## Crystals that contain silicon compared by densities of states near the Fermi level

For 11 crystals that contain silicon, the densities of states near the Fermi level were calculated with PBE in SIESTA 5.4.2, and the results are collected below. The calculations use crystal structures that had already been relaxed with another method, PBEsol. The mean atomic mass listed here follows from the formula and is not an outcome of the calculations.

```
crystal,DOS within 0.2 eV of the Fermi level (states/eV per atom),mean atomic mass (u)
HfTiSi2Ge2 (F222),0.336,71.3
NiPdSiGe (Pmn2_1),0.256,66.5
LiRu3Si2 (P6/mmm),1.047,61.1
TiSiGe (Fdd2),0.359,49.5
NiSi (P2_13),0.330,43.4
TaSi2 (P6_222),0.335,79.0
Pd4Si3Ge (R3),0.286,72.8
HfTiSi2Ge2 (C2),0.335,71.3
Si7C (P-43m),0.043,26.1
Co2Pd2IrSi5 (P4mm),0.581,66.3
Pt6Si2Ge (P31m),0.183,144.4
```

The density of states near the Fermi level ranges from 0.043 states/eV per atom for Si7C up to 1.047 states/eV per atom for LiRu3Si2. In this table, the mean atomic mass and the density of states near the Fermi level show no clear relation to each other.